Crystals of three elements compared by elastic constant C12, elastic constant C13 and shear modulus

The table lists the elastic constant C12, elastic constant C13 and shear modulus of 9 crystals of three elements, all calculated with PBEsol in CP2K 2026.2.

| crystal | C12 (GPa) | C13 (GPa) | shear modulus (GPa) |
|---|---|---|---|
| HfTaC2 (P4/mmm) | 192.96 | 113.77 | 226 |
| Sc2Pd2Pb (P4/mbm) | 81.34 | 78.97 | 36 |
| PdSnBr6 (R-3) | 16.84 | 21.43 | 11 |
| AlGa4As5 (I-4) | 39.20 | 47.91 | 42 |
| GaInN2 (P4/mmm) | 70.83 | 134.72 | 113 |
| AlIn2Sb3 (P-3m1) | 42.64 | 51.97 | 12 |
| CrAgS2 (P-3m1) | 69.34 | 77.70 | 17 |
| YTlSe2 (R-3m) | 22.62 | 30.69 | 26 |
| CdPbTe2 (R-3m) | 34.54 | 38.56 | 21 |

Of all entries, HfTaC2 shows the highest shear modulus (226 GPa), while PdSnBr6 shows the lowest shear modulus (11 GPa). Where the elastic constant C13 is higher, the shear modulus tends to be higher too. The tendency fails for AlIn2Sb3 against YTlSe2: the elastic constant C13 of AlIn2Sb3 is higher (51.97 GPa versus 30.69 GPa), and still its shear modulus is lower (12 GPa versus 26 GPa).